# Calculated surface energy and mean nearest-neighbour distance of films that contain oxygen

The table below lists the surface energy and mean nearest-neighbour distance of 11 films that contain oxygen, calculated with SevenNet-l3i5 in SevenNet 0.13.0.

```
crystal        crystal structure    film  surface energy (J/m²)  mean nearest-neighbour distance (Å)
RhO2(001)                 rutile   7.8 Å                    1.6                                 1.90
Ti2O3(0001)                 R-3c   9.3 Å                    1.3                                 1.95
HfSiO4(001)               P2_1/c   5.0 Å                    1.0                                 1.77
LiNbO3(11-20)                R3c  10.3 Å                    0.9                                 1.90
SrTiO3(100)               I4/mcm  11.0 Å                    0.9                                 2.00
GaPO4(100)                   I-4   9.9 Å                    0.8                                 1.59
CdO(001)               rock salt   7.0 Å                    0.5                                 2.35
Li2MnO2(0001)              P-3m1  15.7 Å                    0.5                                 2.04
Ag2O(111)                  Pn-3m   5.6 Å                    0.4                                 2.07
TiO2(001)                   C2/m  19.0 Å                    0.4                                 1.87
Si2CSO(010)                   Cc   6.2 Å                    0.0                                 1.79
```

Of the crystals in the table, RhO2(001) has the highest surface energy at 1.6 J/m², and Si2CSO(010) the lowest at 0.0 J/m². Sorting the crystals by surface energy does not bring out any consistent trend in the mean nearest-neighbour distance.